**Bulk modulus, elastic constant C33 and elastic constant C11 of crystals that contain niobium**

The table holds bulk modulus, elastic constant C33 and elastic constant C11 for 7 crystals that contain niobium. The values come from SevenNet-0 calculations run in SevenNet 0.13.0. Whether each of these crystals can be made is not shown by such calculations. Some of them exist only on paper.

| crystal | structure | bulk modulus (GPa) | C33 (GPa) | C11 (GPa) |
|---|---|---|---|---|
| Nb2CO | P-6m2 | 243 | 537 | 290 |
| HfNbN2 | P-3m1 | 298 | 512 | 401 |
| TaNb3N4 | P-6m2 | 309 | 482 | 373 |
| CaNb2PbO6 | P4/mmm | 165 | 313 | 306 |
| Ba2HfNbO6 | P4/mmm | 154 | 278 | 276 |
| NbFe6Sn6 | P6/mmm | 112 | 211 | 162 |
| Li2NbOsO6 | R3 | 115 | 202 | 187 |

The highest elastic constant C11 in the table belongs to HfNbN2 (401 GPa), the lowest to NbFe6Sn6 (162 GPa). On the whole, sorting by bulk modulus also sorts by elastic constant C11, with some departures. Compare Nb2CO with CaNb2PbO6: bulk modulus 243 GPa against 165 GPa, elastic constant C11 290 GPa against 306 GPa. The bulk modulus of Nb2CO is higher, yet its elastic constant C11 is lower.